Using VASP 6.6.1 at the r2SCAN level, I obtained the electron affinity, surface energy, band gap and mean nearest-neighbour distance for 9 films with (100) faces, as tabulated below.

```
crystal,crystal structure,film,electron affinity (eV),surface energy (J/m²),band gap (eV),mean nearest-neighbour distance (Å)
Al2Ga3As5(100),I-4m2,8.0 Å,4.0,0.8,1.4,2.433
K2Zn6O7(100),P4_2/mnm,10.8 Å,3.6,0.8,1.6,2.015
Al5As3P2(100),I-4m2,4.0 Å,3.6,0.7,2.4,2.331
SrZnAsF(100),P4/nmm,4.1 Å,2.9,0.7,1.3,2.415
ZnCd2SeS2(100),I-4m2,6.1 Å,3.9,0.5,1.9,2.433
Ag3PS4(100),Pmn2_1,11.3 Å,3.6,0.3,2.2,2.215
GaInS3(100),C2/m,8.0 Å,5.1,0.3,2.0,2.356
Sc2GeTe4(100),I-4m2,5.9 Å,4.1,0.2,0.9,2.777
Cs2PdI6(100),I4/mmm,17.7 Å,5.5,0.1,0.7,2.980
```

In terms of electron affinity, Cs2PdI6(100) (5.5 eV) and SrZnAsF(100) (2.9 eV) mark the two ends of the set. A larger mean nearest-neighbour distance mostly goes along with a larger electron affinity in this set. An exception is found for ZnCd2SeS2(100) and GaInS3(100): the mean nearest-neighbour distance of ZnCd2SeS2(100) is larger (2.433 Å against 2.356 Å), yet its electron affinity is smaller (3.9 eV against 5.1 eV).